Below are 9 crystals that contain lutetium with their density, shear modulus and longitudinal speed of sound. Every value comes from a PET-OMat-S calculation in UPET 0.3.1.

| crystal | structure | density (g/cm³) | shear modulus (GPa) | longitudinal speed of sound (km/s) |
|---|---|---|---|---|
| Lu5Y2GaN8 | P4/mmm | 9.5 | 124 | 5.860 |
| LuV2BiO8 | I-4 | 6.9 | 52 | 5.497 |
| SrLuFe2O5 | P4/mmm | 6.7 | 59 | 5.460 |
| LuN | rock salt | 11.7 | 135 | 5.361 |
| LuAl2 | cubic Laves | 6.5 | 63 | 5.053 |
| LuY3Ni4Sb4 | P-43m | 7.6 | 60 | 4.769 |
| LuYZn17 | R3m | 7.5 | 44 | 4.267 |
| LuFeBi2O6 | R3 | 8.8 | 43 | 4.173 |
| LuScBiP | P2/m | 8.0 | 23 | 3.584 |

The longitudinal speed of sound ranges from 3.584 km/s for LuScBiP to 5.860 km/s for Lu5Y2GaN8. There is a tendency for the shear modulus to be higher in crystals whose longitudinal speed of sound is higher. The tendency does not hold for LuV2BiO8 and LuAl2. The longitudinal speed of sound of LuV2BiO8 is higher (5.497 km/s against 5.053 km/s), but its shear modulus is lower (52 GPa against 63 GPa). Averaged over the 3 crystals that contain bismuth, the longitudinal speed of sound is 4.418 km/s. For the remaining crystals it is 5.128 km/s.